**Results for crystals of space group R3 that contain germanium: maximum zone-centre phonon frequency without LO shift, elastic constant C11 and elastic constant C33**

With UPET, the maximum zone-centre phonon frequency without LO shift, elastic constant C11 and elastic constant C33 were computed at the PET-OMat-S level for 14 crystals of space group R3 that contain germanium, which are collected in the following table.

```
crystal,"max. phonon at Γ, no LO shift (cm⁻¹)",C11 (GPa),C33 (GPa)
Ge3Sn3N8,780.0,204,262.91
Mg2SiGeO6,712.7,372,299.40
Mg2TiGeO6,677.1,311,247.39
Ru4Ge3C,565.9,262,315.57
Fe4Si3Ge,447.5,363,379.45
Co3NiSi3Ge,405.1,320,310.99
Co3RuSi3Ge,402.0,316,344.70
Co3PdSi3Ge,381.6,277,297.20
Co3PtSi3Ge,378.6,284,314.62
Co3Ni3RuGe,301.0,210,226.12
Mn3CrGe4,299.7,230,236.74
Pd4Si3Ge,256.4,179,147.58
Ni3PtGe4,210.0,136,153.76
Ta3Co3RuGe,198.4,254,226.89
```

The elastic constant C11 and the elastic constant C33 largely increase together: the higher the elastic constant C33, the higher the elastic constant C11 in most cases. One deviation is found for Ge3Sn3N8 and Ta3Co3RuGe. The elastic constant C33 is 262.91 GPa for Ge3Sn3N8 and 226.89 GPa for Ta3Co3RuGe, while the elastic constant C11 is 204 GPa and 254 GPa, so the elastic constant C11 of Ge3Sn3N8 is lower despite its higher elastic constant C33. Another exception is given by Ru4Ge3C and Mg2SiGeO6. Although the elastic constant C33 of Ru4Ge3C is higher than that of Mg2SiGeO6 (315.57 GPa against 299.40 GPa), the elastic constant C11 of Ru4Ge3C is lower (262 GPa against 372 GPa). For the series Co3NiSi3Ge 320 GPa, Co3PdSi3Ge 277 GPa, Co3PtSi3Ge 284 GPa, where only one element changes down its group, the elastic constant C11 is not found to vary monotonically.